**Table of formation energy and mean nearest-neighbour distance for crystals of three elements**

The table below gives the formation energy and mean nearest-neighbour distance of 13 crystals of three elements, calculated with PBEsol in GPAW 26.7.0. Unlike the other columns, the mean atomic mass is taken from the formula rather than from the calculations.

| crystal | structure | mean atomic mass (u) | formation energy (eV/atom) | mean nearest-neighbour distance (Å) |
|---|---|---|---|---|
| BaLu2Ti | P-6m2 | 133.78 | 0.33 | 3.134 |
| AgBiSe2 | P4/mmm | 118.70 | -0.16 | 2.832 |
| FePd2Pt | Pmmm | 115.94 | -0.08 | 2.670 |
| TaW3Si5 | Cm | 96.99 | -0.33 | 2.542 |
| Cs3MnBr5 | I4/mcm | 94.80 | -1.60 | 2.969 |
| TiPd4Ge | P-6m2 | 91.03 | -0.48 | 2.558 |
| NiCu2Sn | F-43m | 76.12 | -0.08 | 2.585 |
| NbCo6Mo | P-6m2 | 67.81 | -0.17 | 2.459 |
| GaFeCo2 | Cmmm | 60.86 | -0.19 | 2.435 |
| BaTiS3 | P4mm | 56.28 | -1.71 | 2.537 |
| TaNbAl6 | C2/m | 54.47 | -0.37 | 2.706 |
| BaFe2S4 | P6_322 | 53.89 | -0.86 | 2.323 |
| KTaO3 | Cmcm | 53.61 | -2.47 | 2.023 |

At 3.134 Å, the mean nearest-neighbour distance of BaLu2Ti is the largest in the table. That of KTaO3, at 2.023 Å, is the smallest. The mean atomic mass and the mean nearest-neighbour distance tend to rise together: crystals with a higher mean atomic mass mostly show a larger mean nearest-neighbour distance.

An exception can be seen in TaW3Si5, whose mean atomic mass (96.99 u) is higher than that of TaNbAl6 (54.47 u), while its mean nearest-neighbour distance (2.542 Å) is smaller than that of TaNbAl6 (2.706 Å). For TaNbAl6 and KTaO3, the mean atomic mass hardly differs (54.47 u against 53.61 u), while the mean nearest-neighbour distance differs clearly (2.706 Å against 2.023 Å).